# Crystals that contain aluminium: Young's modulus and minimum optical phonon frequency

What this table holds is the Young's modulus and minimum optical phonon frequency of 17 crystals that contain aluminium. None of it is measured: every value comes from SevenNet-0 calculations run in SevenNet 0.13.0.

\begin{tabular}{lrr}
\hline
crystal & Young's modulus (GPa) & min. optical phonon at Γ (cm⁻¹) \\
\hline
NbAlO4 (Pbcn) & 253 & 74 \\
AlInO3 (Imma) & 225 & 37 \\
YAlO3 (Imma) & 224 & 106 \\
Lu2YAlO6 (R-3) & 182 & 115 \\
AlAuO2 (R-3m) & 155 & 101 \\
Al2CoRu (P4/mmm) & 153 & 117 \\
Zn3AlGaO6 (R3m) & 122 & 60 \\
TaAlCoIr (P4mm) & 122 & 77 \\
Al6Co2Ni (P-3m1) & 117 & 101 \\
Al6CoNi2 (P-3m1) & 116 & 102 \\
Ti3TaAl6Ni2 (P2/m) & 86 & 54 \\
AlGa2As2P (Pm) & 80 & 62 \\
AlGaCu2O4 (Pc) & 80 & 33 \\
AlBSbAs (Pm) & 72 & 55 \\
AlBi3O6 (R3) & 45 & 72 \\
AlIn5As3N3 (Cm) & 43 & 30 \\
AlCuAg (half-Heusler) & 34 & 157 \\
\hline
\end{tabular}

As far as this table goes, the minimum optical phonon frequency and the Young's modulus have no clear connection.